This table gives calculated values of the minimum optical phonon frequency and maximum zone-centre phonon frequency without LO shift for 13 crystals that contain zirconium. All calculations were carried out with PBEsol in the unnamed plane-wave code.

| crystal | min. optical phonon at Γ (cm⁻¹) | max. phonon at Γ, no LO shift (cm⁻¹) |
|---|---|---|
| ZrTiMo2N4 (P4mm) | -133.33 | 625 |
| ZrSiGeN4 (Cm) | -47.59 | 953 |
| Zr2MoN (P6_3/mmc) | -38.20 | 509 |
| ZrHfN (Cmmm) | 28.79 | 567 |
| ZrTi2WGe4 (I-4m2) | 35.58 | 309 |
| ZrZn4As2P2 (P4/mmm) | 39.77 | 367 |
| ZrAu7Pt (Imm2) | 62.94 | 182 |
| ZrHfO4 (P2_1/c) | 85.80 | 778 |
| ZrAs (P6_3/mmc) | 95.51 | 270 |
| ZrTiC2 (P-3m1) | 111.89 | 691 |
| ZrHf3C4 (P4/mmm) | 112.13 | 623 |
| Zr3NbC2N2 (R-3m) | 132.36 | 643 |
| Zr3NbN4 (Cmmm) | 138.61 | 541 |

In this table there is no clear relation between the maximum zone-centre phonon frequency without LO shift and the minimum optical phonon frequency. Of the crystals in the table, 3 contain carbon. Their mean minimum optical phonon frequency is 118.79 cm⁻¹, whereas that of the rest is 26.79 cm⁻¹. ZrTiMo2N4 and ZrHf3C4 have nearly the same maximum zone-centre phonon frequency without LO shift (625 cm⁻¹ and 623 cm⁻¹), but clearly different values of minimum optical phonon frequency: -133.33 cm⁻¹ and 112.13 cm⁻¹. Any negative entries in the phonon table should be read as imaginary frequencies. Where one appears, the structure is not stable in the form given.